The data set covers 7 crystals that contain hafnium. For each of them the table gives the Poisson's ratio, Debye temperature and mean nearest-neighbour distance, calculated with PBE in VASP.

| crystal | structure | Poisson's ratio | elastic Debye temperature (K) | mean nearest-neighbour distance (Å) |
|---|---|---|---|---|
| HfSe2 | I-42d | 0.1926 | 101.74 | 2.527 |
| Hf5NbC6 | C2/m | 0.1939 | 573.77 | 2.294 |
| Hf2TaC3 | I4/mmm | 0.1946 | 566.07 | 2.263 |
| Hf4SiGeSn2O16 | Pmmm | 0.2874 | 524.55 | 1.960 |
| HfO2 | P2_1/c | 0.2917 | 460.72 | 2.080 |
| ZrHfPb2O6 | Cm | 0.3013 | 344.98 | 2.124 |
| Hf8O13 | R-3 | 0.3143 | 369.12 | 2.084 |

On the whole, a higher Poisson's ratio goes with a smaller mean nearest-neighbour distance in this table. Compare ZrHfPb2O6 with Hf4SiGeSn2O16. With 0.3013 against 0.2874, ZrHfPb2O6 has a higher Poisson's ratio, yet its mean nearest-neighbour distance of 2.124 Å is larger than the 1.960 Å of Hf4SiGeSn2O16. I find the largest mean nearest-neighbour distance for HfSe2 (2.527 Å) and the smallest mean nearest-neighbour distance for Hf4SiGeSn2O16 (1.960 Å).